# Comparing longitudinal speed of sound and elastic constant C11 across crystals that contain rhodium

The longitudinal speed of sound and elastic constant C11 shown below were not measured but calculated, with SevenNet-0 in SevenNet, for 10 crystals that contain rhodium.

```json
[
  {"crystal": "Co2Rh", "structure": "CdI2 type", "longitudinal speed of sound (km/s)": 5.5, "C11 (GPa)": 353.2},
  {"crystal": "NbCo3Rh3W", "structure": "P-4m2", "longitudinal speed of sound (km/s)": 4.9, "C11 (GPa)": 246.4},
  {"crystal": "TiNbRhMo", "structure": "F-43m", "longitudinal speed of sound (km/s)": 5.3, "C11 (GPa)": 235.4},
  {"crystal": "Al4Ni2RhRu", "structure": "R-3m", "longitudinal speed of sound (km/s)": 5.8, "C11 (GPa)": 246.3},
  {"crystal": "HfRhSi", "structure": "P-62m", "longitudinal speed of sound (km/s)": 4.7, "C11 (GPa)": 231.0},
  {"crystal": "Al3NiRhIr", "structure": "P3m1", "longitudinal speed of sound (km/s)": 5.0, "C11 (GPa)": 253.4},
  {"crystal": "Ni2RhMo", "structure": "P3m1", "longitudinal speed of sound (km/s)": 5.8, "C11 (GPa)": 352.5},
  {"crystal": "KInRh", "structure": "half-Heusler", "longitudinal speed of sound (km/s)": 3.5, "C11 (GPa)": 80.9},
  {"crystal": "LiYRhSb", "structure": "F-43m", "longitudinal speed of sound (km/s)": 4.4, "C11 (GPa)": 121.5},
  {"crystal": "PtRhRu2", "structure": "P3m1", "longitudinal speed of sound (km/s)": 4.8, "C11 (GPa)": 346.8}
]
```

Among the crystals listed, 3 contain nickel. Their longitudinal speed of sound averages 5.5 km/s, compared with 4.7 km/s for the others. There is a clear trend between the longitudinal speed of sound and the elastic constant C11. On the whole, the crystals with a higher longitudinal speed of sound also show a higher elastic constant C11. We should not expect the rule to hold for every pair. For TiNbRhMo and PtRhRu2, the longitudinal speed of sound values are 5.3 km/s and 4.8 km/s, so TiNbRhMo has the higher one, but the elastic constant C11 values are 235.4 GPa and 346.8 GPa, and the elastic constant C11 of TiNbRhMo is lower.